Calculations with r2SCAN in the unnamed plane-wave code gave the change in volume per atom, substitution energy, density of states near the Fermi level and distance to the site's neighbours shown here for 7 nickel-doped crystals that contain ruthenium.

\begin{tabular}{lrrrrrr}
\hline
crystal & crystal structure & defect & change in volume (\%) & substitution energy (eV) & DOS within 0.4 eV of the Fermi level (states/eV per atom) & mean distance to neighbours (Å) \\
\hline
Ru2B3 & P6\_3/mmc & Ni-doped, cell of 40 atoms & -0.6 & 1.54 & 0.2 & 2.133 \\
Al4RhRu3 & Im-3m & Ni-doped, cell of 32 atoms & -0.6 & 0.76 & 0.6 & 2.570 \\
Al6CoRh2Ru3 & Cmmm & Ni-doped, cell of 48 atoms & 0.2 & -0.50 & 0.4 & 2.586 \\
Ru & fcc & Ni-doped, cell of 27 atoms & -0.7 & 0.20 & 1.0 & 2.676 \\
IrRuSi2 & P4/mmm & Ni-doped, cell of 32 atoms & -1.1 & -0.35 & 0.5 & 2.690 \\
NbRu3 & P4/mmm & Ni-doped, −1.6\% biaxial strain in the (001) plane, cell of 32 atoms & -0.4 & -0.32 & 1.0 & 2.695 \\
Ti2Al2RhIrRu2 & I4mm & Ni-doped, cell of 32 atoms & -0.5 & 1.32 & 0.3 & 2.788 \\
\hline
\end{tabular}

The data give no consistent trend of change in volume per atom with substitution energy. Mean change in volume per atom: -0.3 % for the 3 crystals that contain aluminium, -0.7 % for the rest.